### Computed elastic constant C33 and heat capacity at 300 K for crystals of space group I-4m2 that contain arsenic

Each row of the table is one of 19 crystals of space group I-4m2 that contain arsenic, and the columns give the elastic constant C33 and heat capacity at 300 K. These values were obtained by calculation with PBEsol in VASP.

\begin{tabular}{lrr}
\hline
crystal & C33 (GPa) & isobaric heat capacity at 300 K (J/(K·mol of atoms)) \\
\hline
Al2GaAs3 & 107.8 & 22.5 \\
GaIn2SbAs2 & 76.9 & 23.9 \\
B3SbAs2 & 244.6 & 17.8 \\
Ga3Sb2As & 86.6 & 23.8 \\
GaB2SbAs2 & 183.1 & 20.3 \\
AlB2As3 & 213.1 & 19.5 \\
In3As2P & 82.7 & 23.5 \\
AlGa2AsP2 & 122.4 & 22.0 \\
AlIn2Sb2As & 72.4 & 23.7 \\
In3SbAs2 & 70.9 & 24.0 \\
Ga3AsN2 & 158.6 & 20.7 \\
AlGa2SbAs2 & 95.1 & 23.2 \\
Ga3As2N & 127.1 & 22.5 \\
Ga3SbAs2 & 94.5 & 23.6 \\
Al3As2N & 109.9 & 21.0 \\
Al2InAs2P & 100.2 & 22.3 \\
Ga2InSbAs2 & 88.4 & 23.8 \\
B3AsN2 & 520.5 & 12.9 \\
Ga2InAs3 & 96.9 & 23.6 \\
\hline
\end{tabular}

Of all the crystals listed, In3SbAs2 has the highest heat capacity at 300 K and B3AsN2 the lowest heat capacity at 300 K, with 24.0 J/(K·mol of atoms) and 12.9 J/(K·mol of atoms). A crystal with a higher heat capacity at 300 K will, more often than not, have a lower elastic constant C33. Not every pair follows this rule. Ga3As2N has a higher heat capacity at 300 K than Al3As2N (22.5 J/(K·mol of atoms) against 21.0 J/(K·mol of atoms)), yet its elastic constant C33 is higher: 127.1 GPa against 109.9 GPa. The same kind of deviation appears for Ga2InSbAs2 and In3As2P. Although Ga2InSbAs2 has the higher heat capacity at 300 K of the two (23.8 J/(K·mol of atoms) versus 23.5 J/(K·mol of atoms)), its elastic constant C33 is higher: 88.4 GPa for Ga2InSbAs2 and 82.7 GPa for In3As2P. The 4 crystals that contain boron have a mean heat capacity at 300 K of 17.6 J/(K·mol of atoms). For the others the mean is 22.9 J/(K·mol of atoms).